Electron affinity and ionisation energy of sheets that contain indium: calculated values

The table below lists the electron affinity and ionisation energy of 6 sheets that contain indium, as they were calculated with PBEsol+D3(BJ) in GPAW 26.7.0. Relaxation of the crystal structures had been carried out earlier, with PBE+D3(BJ).

```
crystal	form	electron affinity (eV)	ionisation energy (eV)
InS	parallel, S over S	4.7	6.1
GaInSe2	2 layers	4.5	5.5
GaIn3Se3S	single layer	4.5	6.1
InSe	turned 180°, Se over Se	4.4	5.6
InCuTe2	5 layers	4.1	4.1
InTe	single layer	3.9	5.5
```

As a tendency, the electron affinity increased along with the ionisation energy across the table. This did not hold for InSe and GaInSe2. The ionisation energy of InSe was higher (5.6 eV against 5.5 eV), while its electron affinity was smaller (4.4 eV against 4.5 eV).